# Point defects in crystals that contain silicon, calculated maximum atomic spin moment and distance to the site's neighbours

This section collects maximum atomic spin moment and distance to the site's neighbours for 8 point defects in crystals that contain silicon. All values are my own PBE results from VASP.

\begin{tabular}{lrrrr}
\hline
crystal & crystal structure & defect & max. spin moment of an atom (μB) & mean distance to neighbours (Å) \\
\hline
Si3GeO8 & C2 & Ag-doped, cell of 24 atoms & 0.17 & 1.98 \\
HfSiO4 & F-43m & B-doped, cell of 24 atoms & 0.17 & 1.47 \\
Si2GeN4 & Cc & Sb-doped, cell of 28 atoms & 0.18 & 2.08 \\
Si2N2O & Cmc2\_1 & C-doped, cell of 30 atoms & 0.37 & 1.82 \\
SiO2 & C2/c & P-doped, cell of 24 atoms & 0.39 & 2.20 \\
Si3SnO8 & P2/m & 6.25\% N & 0.52 & 1.96 \\
VSiC2 & P3m1 & Al-doped, cell of 36 atoms & 0.58 & 2.02 \\
SnSiO4 & P2 & V-doped, cell of 36 atoms & 0.68 & 1.77 \\
\hline
\end{tabular}

At the top end of distance to the site's neighbours is P-doped SiO2 with 2.20 Å. At the bottom end is B-doped HfSiO4 with 1.47 Å. In this set, knowing the maximum atomic spin moment of a crystal tells little about its distance to the site's neighbours.